For 16 films with (001) faces, surface energy and density of states near the Fermi level were calculated with LDA, using CP2K.

| crystal | crystal structure | film | surface energy (J/m²) | DOS within 0.2 eV of the Fermi level (states/eV per atom) |
|---|---|---|---|---|
| GeSb(001) | rock salt | 5.7 Å | 0.326 | 0.4 |
| CuS2(001) | Pa-3 | 11.4 Å | 0.440 | 0.5 |
| MnSe(001) | rock salt | 7.7 Å | 0.564 | 0.4 |
| CdO(001) | rock salt | 14.1 Å | 0.850 | 0.2 |
| Ni3Sn2Sb2(001) | C2/m | 15.3 Å | 0.949 | 0.5 |
| In2Ni3Bi2(001) | C2/m | 10.2 Å | 0.960 | 0.6 |
| VO2(001) | rutile | 5.6 Å | 1.563 | 0.5 |
| TiN(001) | rock salt | 6.4 Å | 1.753 | 0.4 |
| TiSiGe(001) | C2/c | 4.4 Å | 1.903 | 0.7 |
| TiCu2(001) | Cmcm | 8.7 Å | 1.986 | 0.7 |
| TiSi(001) | Pnma | 9.8 Å | 2.869 | 0.8 |
| Ni(001) | fcc | 5.2 Å | 2.939 | 1.6 |
| Ni2Cu3(001) | C2/m | 11.8 Å | 2.986 | 1.0 |
| Ti2N(001) | rutile | 7.5 Å | 3.263 | 0.9 |
| FeB(001) | Pnma | 7.9 Å | 3.539 | 0.6 |
| CoB(001) | Pnma | 7.8 Å | 3.843 | 0.7 |

The highest surface energy belongs to CoB(001) (3.843 J/m²), the lowest to GeSb(001) (0.326 J/m²). Where the surface energy is higher, the density of states near the Fermi level is usually higher too. The trend fails for FeB(001) against TiSi(001). Surface energy: 3.539 J/m² and 2.869 J/m². Density of states near the Fermi level: 0.6 states/eV per atom and 0.8 states/eV per atom. So FeB(001) has the higher surface energy, yet its density of states near the Fermi level is lower.